## Calculated change in volume per atom and distance to the site's neighbours of point defects in crystals that contain silicon

For 9 point defects in crystals that contain silicon, the change in volume per atom and distance to the site's neighbours were calculated with HSE03, using the unnamed code. The table collects the results.

```json
[
  {"crystal": "Zr3Ti3SiGe2", "crystal structure": "P-62m", "defect": "Bi-doped, cell of 54 atoms", "change in volume (%)": 1.1, "mean distance to neighbours (Å)": 2.902},
  {"crystal": "TiSi2", "crystal structure": "Fddd", "defect": "25% Mg", "change in volume (%)": 3.7, "mean distance to neighbours (Å)": 2.782},
  {"crystal": "HfSi2", "crystal structure": "Cmcm", "defect": "Nb-doped, cell of 30 atoms", "change in volume (%)": -0.9, "mean distance to neighbours (Å)": 2.749},
  {"crystal": "CoSi2", "crystal structure": "fluorite", "defect": "Sb-doped, cell of 24 atoms", "change in volume (%)": 7.3, "mean distance to neighbours (Å)": 2.648},
  {"crystal": "ZnCu2SiS4", "crystal structure": "Pmn2_1", "defect": "Sb-doped, cell of 32 atoms", "change in volume (%)": 3.3, "mean distance to neighbours (Å)": 2.496},
  {"crystal": "ZnSiP2", "crystal structure": "I-42d", "defect": "25% Sn", "change in volume (%)": 4.7, "mean distance to neighbours (Å)": 2.477},
  {"crystal": "NiSi", "crystal structure": "P2_13", "defect": "Al-doped, cell of 32 atoms", "change in volume (%)": 0.2, "mean distance to neighbours (Å)": 2.457},
  {"crystal": "MgSiN2", "crystal structure": "Pna2_1", "defect": "Na-doped, cell of 32 atoms", "change in volume (%)": 1.7, "mean distance to neighbours (Å)": 2.301},
  {"crystal": "SiC", "crystal structure": "P3m1", "defect": "Co-doped, cell of 40 atoms", "change in volume (%)": 0.5, "mean distance to neighbours (Å)": 1.953}
]
```

- The distance to the site's neighbours ranges from 1.953 Å for Co-doped SiC to 2.902 Å for Bi-doped Zr3Ti3SiGe2.
- Knowing the distance to the site's neighbours of a crystal here says little about its change in volume per atom.
- The distance to the site's neighbours hardly separates TiSi2 with 25% Mg from Nb-doped HfSi2 (2.782 Å against 2.749 Å). Their changes in volume per atom, 3.7 % and −0.9 %, differ clearly.